### Crystals of two elements: calculated densities

The table below collects the calculated densities of 11 crystals of two elements, obtained with EAM in LAMMPS 22 Jul 2025. Mean atomic masses are taken from the formula rather than from the calculations.

\begin{tabular}{lrrr}
\hline
crystal & structure & mean atomic mass (u) & density (g/cm³) \\
\hline
AgPt & P3m1 & 151.5 & 16.0 \\
Al3Pt2 & P-3m1 & 94.2 & 9.5 \\
FePd3 & Pmmm & 93.8 & 11.1 \\
CuAg & Pmma & 85.7 & 9.7 \\
Ni5Pt & P2/m & 81.4 & 12.0 \\
Al7Pt & Pmmm & 48.0 & 5.0 \\
AlNi & R-3m & 42.8 & 5.8 \\
Al2Ni & P-3m1 & 37.6 & 4.6 \\
MgTi & WC type & 36.1 & 3.1 \\
MgTi & P4/mmm & 36.1 & 3.1 \\
Al5Ni2 & R-3m & 36.0 & 4.3 \\
\hline
\end{tabular}

- Broadly, the density and the mean atomic mass move in the same direction: the higher the one, the higher the other, with some exceptions.
- Against this tendency, Ni5Pt has a higher density than Al3Pt2 (12.0 g/cm³ against 9.5 g/cm³) but a lower mean atomic mass (81.4 u against 94.2 u).
- Al3Pt2 is the less dense of the two despite its heavier atoms, because they take up more room (a volume per atom of 16.40 Å³ against 11.27 Å³ for Ni5Pt).
- Among the 4 crystals that contain platinum, the mean density is 10.6 g/cm³, compared with 6.0 g/cm³ for the remaining ones.